# Films with (10-10) faces: calculated ionisation energy, minimum direct gap and electron affinity

The table below lists the ionisation energy, minimum direct gap and electron affinity of 9 films with (10-10) faces. I calculated all values with HSE06@PBE in GPAW. For the structures themselves I relied on a prior relaxation with PBE.

```
crystal,crystal structure,film,ionisation energy (eV),minimum direct gap (eV),electron affinity (eV)
Zn2SeS(10-10),P6_3mc,10.3 Å,6.285,2.576,3.709
Cs2BrCl(10-10),R-3m,7.4 Å,5.922,4.702,1.221
BaLiBi(10-10),P-62m,7.3 Å,3.048,0.881,2.192
SiSn(10-10),wurtzite,"3.7 Å, H-capped",5.296,2.120,3.176
SiGe(10-10),R-3m,"4.6 Å, H-capped",5.524,2.782,2.743
LuF3(10-10),P-3m1,13.4 Å,11.171,9.737,1.672
SiC(10-10),wurtzite,"5.4 Å, H-capped",5.673,4.539,1.205
MgO(10-10),wurtzite,8.6 Å,6.784,4.530,2.402
CdSe(10-10),wurtzite,11.4 Å,6.266,1.842,4.424
```

A larger minimum direct gap usually goes with a smaller electron affinity here. Zn2SeS(10-10) and BaLiBi(10-10) go against this: with 2.576 eV against 0.881 eV, Zn2SeS(10-10) has the larger minimum direct gap, while its electron affinity (3.709 eV) is larger than that of BaLiBi(10-10) (2.192 eV). Of all the crystals here, CdSe(10-10) has the largest electron affinity (4.424 eV), while SiC(10-10) has the smallest (1.205 eV).